What follows is a table of 11 crystals of space group Cm that contain oxygen. The mean nearest-neighbour distance and density in it were calculated at the PBEsol level with VASP 6.6.1. The mean atomic mass isn't a calculated result. It follows directly from the chemical formula.

```json
[
  {"crystal": "CoH2O2", "mean nearest-neighbour distance (Å)": 1.199, "density (g/cm³)": 4.26, "mean atomic mass (u)": 19},
  {"crystal": "CrHO2", "mean nearest-neighbour distance (Å)": 1.390, "density (g/cm³)": 4.25, "mean atomic mass (u)": 21},
  {"crystal": "MgZnSiO4", "mean nearest-neighbour distance (Å)": 1.737, "density (g/cm³)": 3.86, "mean atomic mass (u)": 26},
  {"crystal": "MgZnGe2O6", "mean nearest-neighbour distance (Å)": 1.808, "density (g/cm³)": 5.00, "mean atomic mass (u)": 33},
  {"crystal": "Al4B2O", "mean nearest-neighbour distance (Å)": 1.860, "density (g/cm³)": 2.29, "mean atomic mass (u)": 21},
  {"crystal": "ZnCoO2", "mean nearest-neighbour distance (Å)": 1.946, "density (g/cm³)": 5.63, "mean atomic mass (u)": 39},
  {"crystal": "HfSn3O8", "mean nearest-neighbour distance (Å)": 1.991, "density (g/cm³)": 6.45, "mean atomic mass (u)": 55},
  {"crystal": "MgZn2Cd2HgO6", "mean nearest-neighbour distance (Å)": 2.045, "density (g/cm³)": 6.66, "mean atomic mass (u)": 56},
  {"crystal": "MgCd7O8", "mean nearest-neighbour distance (Å)": 2.124, "density (g/cm³)": 6.22, "mean atomic mass (u)": 59},
  {"crystal": "CdSnO2", "mean nearest-neighbour distance (Å)": 2.130, "density (g/cm³)": 5.95, "mean atomic mass (u)": 66},
  {"crystal": "La3YO6", "mean nearest-neighbour distance (Å)": 2.326, "density (g/cm³)": 6.54, "mean atomic mass (u)": 60}
]
```

As a rough rule, crystals with a higher density here also tend to have a higher mean atomic mass, though not in every case. Compare MgZn2Cd2HgO6 with CdSnO2. Although MgZn2Cd2HgO6 has the higher density, 6.66 g/cm³ against 5.95 g/cm³, its mean atomic mass of 56 u is lower than that of CdSnO2, 66 u. Compared with MgZn2Cd2HgO6, the crystal CdSnO2 has heavier atoms but also more volume per atom, 18.365 Å³ against 14.054 Å³. Since density is mean atomic mass over volume per atom, the larger volume makes CdSnO2 the less dense one. The mean density is 6.28 g/cm³ for the 3 crystals that contain cadmium and 4.79 g/cm³ for all the others. If you sort by density, MgZn2Cd2HgO6 comes out on top with 6.66 g/cm³ and Al4B2O at the bottom with 2.29 g/cm³.